### Results for crystals of space group P-6m2: formation energy, maximum zone-centre phonon frequency without LO shift, density and mean nearest-neighbour distance

For 14 crystals of space group P-6m2, the formation energy, maximum zone-centre phonon frequency without LO shift, density and mean nearest-neighbour distance were calculated with PET-MAD-S 1.6 in UPET. The values are collected in the following table.

```
crystal    formation energy (eV/atom)  max. phonon at Γ, no LO shift (cm⁻¹)  density (g/cm³)  mean nearest-neighbour distance (Å)
ScHfN2F                       -1.9201                                   785            6.887                                2.068
La2TiMoN4                     -1.1672                                   701            7.696                                2.274
TaNb2CN2                      -1.0853                                   725           10.145                                2.226
Y2AlAs3                       -1.0813                                   301            5.145                                2.826
Y2TlAs3                       -0.9403                                   193            6.577                                2.918
NbMo2N3                       -0.7238                                   550            8.795                                2.188
BaScGeH                       -0.7046                                   829            4.633                                2.554
V6AlSiC4                      -0.6260                                   683            5.295                                2.117
Na6BiSb                       -0.5448                                   199            3.256                                3.126
RuMoGe                        -0.0807                                   252           10.249                                2.567
InSbS2                        -0.0539                                   287            4.790                                2.701
Pt9Mo                         -0.0265                                   240           19.850                                2.753
ZrHf5                         -0.0025                                   148           11.996                                3.145
Ba6MgSc                        0.1830                                   116            3.778                                3.976
```

The largest mean nearest-neighbour distance in the table belongs to Ba6MgSc (3.976 Å), the smallest to ScHfN2F (2.068 Å). In general, a higher maximum zone-centre phonon frequency without LO shift goes with a smaller mean nearest-neighbour distance, although the trend is not strict. The comparison of BaScGeH with V6AlSiC4 departs from the trend: the maximum zone-centre phonon frequency without LO shift is 829 cm⁻¹ for BaScGeH and 683 cm⁻¹ for V6AlSiC4, but the mean nearest-neighbour distance is 2.554 Å and 2.117 Å, so BaScGeH has the larger value. The trend also fails for La2TiMoN4 relative to NbMo2N3. Although the maximum zone-centre phonon frequency without LO shift of La2TiMoN4, at 701 cm⁻¹, is higher than the 550 cm⁻¹ of NbMo2N3, the mean nearest-neighbour distance of La2TiMoN4 is larger, with 2.274 Å compared with 2.188 Å.